### Computed maximum gap near the Fermi level and change in volume per atom across point defects in crystals that contain sulfur

Here we collect 11 point defects in crystals that contain sulfur and their maximum gap near the Fermi level and change in volume per atom. Every value was calculated with PBE, using SIESTA 5.4.2.

| crystal | crystal structure | defect | max. gap near the Fermi level (eV) | change in volume (%) |
|---|---|---|---|---|
| Zr3HfS8 | Pm | Ta-doped, cell of 24 atoms | 0.9 | -1.722 |
| Zn3P2S8 | P-4n2 | Li-doped, cell of 26 atoms | 2.4 | 0.805 |
| Be3HgS4 | Cm | 16.7% Ga | 1.1 | 6.706 |
| SrS | rock salt | O-doped, cell of 32 atoms | 2.6 | -2.248 |
| MgCd4Se4S | Imm2 | 12.5% As | 0.7 | -0.143 |
| ZnS | R3m | Se-doped, cell of 32 atoms | 2.1 | 1.163 |
| KAg2SbS4 | I-42m | Cd-doped, cell of 32 atoms | 0.9 | 1.172 |
| Zn2SeS | P-4m2 | Cl-doped, +3% biaxial strain in the (001) plane, cell of 32 atoms | 1.4 | 1.463 |
| NaLuS2 | R-3m | Sr-doped, cell of 28 atoms | 2.4 | 2.424 |
| CrCuS2 | R3m | Zn-doped, cell of 28 atoms | 0.7 | 0.851 |
| BPS4 | I-4 | Hg-doped, cell of 30 atoms | 2.1 | 5.454 |

The change in volume per atom ranges from -2.248 % for O-doped SrS up to 6.706 % for Be3HgS4 with 16.7% Ga. For these crystals, knowing the change in volume per atom tells you little about the maximum gap near the Fermi level.